The table below lists the mean nearest-neighbour distance and surface energy of 10 films with (0001) faces, which I calculated with EAM in LAMMPS 22 Jul 2025.

\begin{tabular}{lrrrr}
\hline
crystal & crystal structure & film & mean nearest-neighbour distance (Å) & surface energy (J/m²) \\
\hline
W2Mo5(0001) & R-3m & 6.3 Å & 2.67 & 2.73 \\
Pd2Pt7(0001) & P-31m & 13.5 Å & 2.72 & 2.42 \\
Co(0001) & hcp & 6.0 Å & 2.46 & 2.42 \\
TiTa2(0001) & P-3m1 & 11.3 Å & 2.75 & 2.35 \\
Fe2Ni(0001) & P-3m1 & 9.8 Å & 2.42 & 1.89 \\
Zr(0001) & hcp & 7.8 Å & 3.14 & 1.53 \\
Ti(0001) & hcp & 4.6 Å & 2.90 & 1.29 \\
Ag3Au(0001) & P6\_3/mmc & 4.8 Å & 2.76 & 0.93 \\
Al(0001) & P6\_3/mmc & 16.2 Å & 2.85 & 0.85 \\
Ag(0001) & P6\_3/mmc & 11.8 Å & 2.87 & 0.62 \\
\hline
\end{tabular}

I see a tendency for the mean nearest-neighbour distance to run against the surface energy: where the surface energy is higher, the mean nearest-neighbour distance is mostly smaller. I find that Zr(0001) and Al(0001) break the tendency. Zr(0001) has the higher surface energy (1.53 J/m² to 0.85 J/m²), while its mean nearest-neighbour distance, 3.14 Å, is larger than that of Al(0001), 2.85 Å. No crystal in the table exceeds W2Mo5(0001) in surface energy (2.73 J/m²), and none falls below Ag(0001) (0.62 J/m²).